The values of density and volume per atom in the table come from MACE-MPA-0 calculations in MACE on 18 crystals of three elements. The column for mean atomic mass follows directly from each formula and involves no calculation of the crystal.

| crystal | structure | density (g/cm³) | volume per atom (Å³) | mean atomic mass (u) |
|---|---|---|---|---|
| CaCO3 | R3m | 2.748 | 12.096 | 20.0 |
| Mg5ZnS6 | P4/mmm | 2.988 | 17.564 | 31.6 |
| KFeF3 | cubic perovskite | 3.372 | 14.964 | 30.4 |
| VAlO4 | P-42_1m | 3.969 | 9.896 | 23.7 |
| Ca3GeSe4 | Pmmm | 4.088 | 25.834 | 63.6 |
| MgCuO2 | I4_1/amd | 4.952 | 10.046 | 30.0 |
| Zn3HgS4 | Cm | 4.990 | 21.837 | 65.6 |
| ZrVO4 | Pc | 5.067 | 11.261 | 34.4 |
| Ga2SbAs | P3m1 | 5.195 | 26.859 | 84.0 |
| Ga5Sb2As3 | Cm | 5.207 | 26.051 | 81.7 |
| Ti3GeC2 | P6_3/mmc | 5.387 | 12.344 | 40.0 |
| MgRuO3 | R3c | 5.416 | 10.630 | 34.7 |
| Ga2BiAs | P-4m2 | 6.221 | 28.248 | 105.8 |
| CrWB8 | C2/m | 6.621 | 8.084 | 32.2 |
| MnCuAs | P4/nmm | 7.294 | 14.676 | 64.5 |
| TaSO | Pmn2_1 | 8.083 | 15.682 | 76.3 |
| HfTa3Si4 | Pm | 11.126 | 15.553 | 104.2 |
| AgAu2Pd | P-6m2 | 14.555 | 17.348 | 152.1 |

Where the mean atomic mass is higher, the volume per atom is usually larger too. CrWB8 and CaCO3 run against this tendency: CrWB8 has the higher mean atomic mass of the two (32.2 u against 20.0 u), yet its volume per atom, 8.084 Å³, is smaller than that of CaCO3, 12.096 Å³.

A mean atomic mass of 105.8 u for Ga2BiAs and 104.2 u for HfTa3Si4 puts the two close together, but the volume per atom sets them apart: 28.248 Å³ against 15.553 Å³. Averaged over the 3 crystals that contain gallium, the volume per atom comes to 27.053 Å³, against 14.521 Å³ for the rest. At 28.248 Å³, the volume per atom of Ga2BiAs exceeds that of every other crystal here, and at 8.084 Å³, the volume per atom of CrWB8 falls below all the rest.